For 14 point defects in crystals that contain selenium, the maximum atomic spin moment and gap between filled and empty levels listed here come from calculations with r2SCAN, carried out in VASP 6.6.1.

| crystal | crystal structure | defect | max. spin moment of an atom (μB) | gap between filled and empty levels (eV) |
|---|---|---|---|---|
| MgSe | R3m | I-doped, cell of 24 atoms | 0.0 | 0.279 |
| BeCdTeSe | P3m1 | 11.1% Sb | 0.2 | 0.000 |
| InAgGeSe4 | I-4 | In vacancy, cell of 34 atoms | 0.3 | 0.500 |
| Mg2Cd3Se4S | Imm2 | Cd vacancy (next to 1 S and 3 Se), cell of 29 atoms | 0.3 | 0.000 |
| Mg3Se2S | I-4m2 | 10% Sb | 0.3 | 0.715 |
| PtSn3SeS7 | R3m | P-doped, cell of 48 atoms | 0.3 | 0.594 |
| CaSeO4 | I4_1/a | Ca vacancy, cell of 23 atoms | 0.3 | 0.040 |
| Ge2Se3S | C2 | 16.7% As | 0.4 | 0.598 |
| Cu2ZnSnSe4 | I-4 | Re-doped, cell of 40 atoms | 0.7 | 0.000 |
| CdSe | wurtzite | 12.5% Ti | 1.5 | 0.000 |
| KFeSe2 | C2/c | Co-doped, cell of 32 atoms | 3.4 | 0.413 |
| Cr2CdSe4 | spinel | Fe-doped, cell of 28 atoms | 3.4 | 0.483 |
| MgMnCr4Se8 | F-43m | Cr vacancy, cell of 27 atoms | 4.3 | 0.000 |
| MnSbSe2I | C2/m | Mn-on-Sb antisite, cell of 30 atoms | 4.5 | 0.000 |

In this set of crystals, the gap between filled and empty levels does not appear to depend in any clear way on the maximum atomic spin moment. The 4 crystals in the table that contain sulfur have a mean gap between filled and empty levels of 0.477 eV, compared with 0.171 eV for the rest.